### Results for niobium-doped crystals: density of states near the Fermi level and change in volume per atom

The table lists the density of states near the Fermi level and change in volume per atom of 13 niobium-doped crystals, calculated with PBEsol in the unnamed plane-wave code.

```
crystal      crystal structure                                                                defect  DOS within 0.4 eV of the Fermi level (states/eV per atom)  change in volume (%)
Ge                     diamond                                            Nb-doped, cell of 32 atoms                                                       0.20                  0.97
Zr5C3N2                   R-3m                                            Nb-doped, cell of 30 atoms                                                       0.26                 -0.92
HfPt3                 P6_3/mmc                                            Nb-doped, cell of 32 atoms                                                       0.27                 -0.28
ZrHfH4                    Imma                                            Nb-doped, cell of 24 atoms                                                       0.30                 -1.73
Ti3Ta3Al2C4               P3m1                                            Nb-doped, cell of 48 atoms                                                       0.34                  0.25
MoN                     P6_3mc                                            Nb-doped, cell of 32 atoms                                                       0.41                  0.43
Al                        Immm                                            Nb-doped, cell of 48 atoms                                                       0.43                  0.12
Ti2AlN                P6_3/mmc                                            Nb-doped, cell of 32 atoms                                                       0.43                  0.52
ZrVN2                    P-3m1  Nb-doped, −4.5% biaxial strain in the (0001) plane, cell of 36 atoms                                                       0.52                 -0.25
Ti7TaC4                    R3m                                            Nb-doped, cell of 48 atoms                                                       0.57                  0.05
ZrTi3Mo4Si8                 C2                                            Nb-doped, cell of 32 atoms                                                       0.60                  0.67
Mo2C                     P-31m                                            Nb-doped, cell of 27 atoms                                                       0.62                  0.60
Sc2C                 CdI2 type                                            Nb-doped, cell of 27 atoms                                                       0.84                 -1.89
```

In this table, the change in volume per atom and the density of states near the Fermi level show no clear relation. The density of states near the Fermi level ranges from 0.20 states/eV per atom for Nb-doped Ge to 0.84 states/eV per atom for Nb-doped Sc2C.